We use the unnamed code to calculate, with r2SCAN, the density of states near the Fermi level, defect formation energy and outward shift of the neighbours of 12 point defects in crystals that contain molybdenum. The table collects the results.

```
crystal,crystal structure,defect,DOS within 0.4 eV of the Fermi level (states/eV per atom),defect formation energy (eV),mean outward shift of neighbours (Å)
CoRuMo2,P4/mmm,"Ru-on-Mo antisite, cell of 32 atoms",0.87,-0.072,-0.026
AgMo3,P2/m,"Mo-on-Ag antisite, cell of 24 atoms",0.68,0.471,-0.033
WMo,C2/m,"Mo vacancy (next to 4 Mo and 4 W), cell of 23 atoms",0.54,3.489,-0.011
VMoN2,P6_3/mmc,"N vacancy, cell of 31 atoms",0.47,2.585,0.035
HfMoN2,P-6m2,"Hf-on-Mo antisite, cell of 36 atoms",0.43,-4.465,0.052
WMoN2,Pmc2_1,"N vacancy (next to 4 Mo and 2 W), cell of 31 atoms",0.38,2.196,-0.005
TaMo3Se8,–,"Se vacancy (site 4 of 4), sheet, cell of 35 atoms",0.36,2.858,-0.077
NiMoP2,P6_3/mmc,"P-on-Mo antisite, cell of 32 atoms",0.35,4.026,-0.037
NbMoN2,P3m1,"Mo-on-Nb antisite (site 2 of 2), cell of 32 atoms",0.30,1.124,-0.014
W3MoSi8,Cmmm,"Si vacancy (next to 3 Mo, 5 Si and 2 W), cell of 35 atoms",0.28,2.754,-0.020
Al5Mo,R-3c,"Al vacancy (next to 10 Al and 2 Mo), cell of 35 atoms",0.20,0.892,-0.061
WMoSi2Ge2,Amm2,"W-on-Mo antisite, cell of 36 atoms",0.15,0.586,0.002
```

The Ru-on-Mo antisite in CoRuMo2 has the highest density of states near the Fermi level in the table, 0.87 states/eV per atom, and the W-on-Mo antisite in WMoSi2Ge2 has the lowest density of states near the Fermi level, 0.15 states/eV per atom. The defect formation energy does not follow the density of states near the Fermi level in any clear way across these crystals.